### Mean nearest-neighbour distance, density and density of states near the Fermi level: crystals that contain aluminium

This table holds calculated mean nearest-neighbour distance, density and density of states near the Fermi level for 11 crystals that contain aluminium. The method is PBE, and the program is CP2K 2026.2. Unlike the other columns, the mean atomic mass is taken from the formula alone.

```
crystal,mean nearest-neighbour distance (Å),density (g/cm³),mean atomic mass (u),DOS within 0.2 eV of the Fermi level (states/eV per atom)
AlCdNi6C2 (P4/mmm),2.058,7.66,52,0.6
Al3WN4 (P-6m2),2.063,7.30,40,0.2
Al2GaCu2 (P3m1),2.503,5.44,50,0.3
Al4Ni2RhRu (R-3m),2.546,6.90,54,0.5
VAlOs2 (Heusler),2.606,13.97,115,0.3
Nb3Al (Pm-3n),2.674,7.25,76,1.6
Al3Mo2 (Fmmm),2.689,5.67,55,0.4
ZnAlGa (P4mm),2.717,5.02,54,0.3
LiAl (Fd-3m),2.755,1.75,17,0.2
AlAg (P3m1),2.777,6.52,67,0.3
Al4Sb3As (Cmmm),2.920,5.25,69,0.5
```

Crystals with a higher density mostly have a smaller mean nearest-neighbour distance. Compare Nb3Al and Al2GaCu2. The density of Nb3Al is higher, 7.25 g/cm³ against 5.44 g/cm³, but its mean nearest-neighbour distance is larger: 2.674 Å against 2.503 Å. Same density within a small margin, 7.30 g/cm³ for Al3WN4 and 7.25 g/cm³ for Nb3Al, but a clear gap in mean nearest-neighbour distance: 2.063 Å and 2.674 Å.